Calculations with WC in Quantum ESPRESSO 7.5 provided the band gaps of 17 crystals of space group Amm2 that contain oxygen, which are summarized in the table below. Structural relaxation had been done separately, with PBEsol, prior to the calculations reported here. The mean atomic mass listed in the table is not a calculated result. It follows directly from the chemical formula.

| crystal | mean atomic mass (u) | band gap (eV) |
|---|---|---|
| NaNbO3 | 33 | 2.065 |
| Ba2TiSnO6 | 54 | 2.130 |
| Mg2CrMoO8 | 27 | 2.628 |
| ZrHf2Pb3O9 | 81 | 2.548 |
| SrTiO3 | 37 | 1.907 |
| ScBi3S2O4 | 80 | 1.520 |
| BaTiO3 | 47 | 2.097 |
| Mg2CrWO8 | 34 | 2.636 |
| Sc3BiS2O4 | 47 | 1.593 |
| Zr2TiPb3O9 | 66 | 2.627 |
| Ba2HfTiO6 | 60 | 2.764 |
| ZrHfSn2Pb4O12 | 76 | 2.296 |
| TiSnPb2O6 | 68 | 2.186 |
| KLaHf2O6 | 63 | 3.515 |
| HfSnPb2O6 | 81 | 2.304 |
| V6O7F5 | 28 | 0.000 |
| Zr2TiSn3O9 | 49 | 1.938 |

The band gap does not follow the mean atomic mass in any evident way for this set of crystals. The mean band gap is 1.944 eV for the crystals outside the group of 5 that contain hafnium, and 2.685 eV within that group. Of all entries, V6O7F5 shows the smallest band gap, 0.000 eV, and KLaHf2O6 the largest, 3.515 eV.